### Computed effective hole mass and minimum direct gap for crystals that contain indium

The table below lists the effective hole mass and minimum direct gap of 7 crystals that contain indium, as calculated with r2SCAN in the unnamed code. The structures used here had previously been relaxed with PBE. The mean atomic mass given in the table was not a result of the calculations but followed from the chemical formula.

```
crystal     structure  hole mass (mₑ)  minimum direct gap (eV)  mean atomic mass (u)
ScInCdO4          R3m           2.298                     1.64                 48.03
YAlIn2N4       I4/mmm           0.550                     0.95                 50.19
AlInP2            R3m           0.337                     1.67                 50.94
AlGa2In3P6         Cm           0.264                     1.23                 58.06
YIn2BN4        I4/mmm           0.233                     0.65                 48.17
Al3In2As5          C2           0.190                     1.33                 68.52
GaIn4P5           R3m           0.163                     0.74                 68.39
```

A lower mean atomic mass was usually found in the crystals whose effective hole mass was larger. Compared with YIn2BN4, AlInP2 had a larger effective hole mass, 0.337 mₑ against 0.233 mₑ, and yet a higher mean atomic mass, 50.94 u against 48.17 u, contrary to the tendency.